### Table of band gap and effective hole mass: crystals of space group R-3c

The table lists the band gap and effective hole mass of 6 crystals of space group R-3c, calculated with PBE in SIESTA. Before these calculations, the structures were relaxed using PBEsol.

```
crystal  band gap (eV)  hole mass (mₑ)
AlBO3            5.867           1.299
Ga2O3            2.660           1.391
LiNbO3           2.467           1.837
Al2S3            2.459           0.721
In2S3            0.542           0.694
Ga2S3            0.515           0.568
```

Crystals with a larger band gap mostly have a larger effective hole mass as well. The trend fails for AlBO3 against LiNbO3. With the larger band gap (5.867 eV against 2.467 eV), AlBO3 has the smaller effective hole mass (1.299 mₑ against 1.837 mₑ). Mean effective hole mass: 0.661 mₑ for the 3 crystals that contain sulfur, 1.509 mₑ for the rest.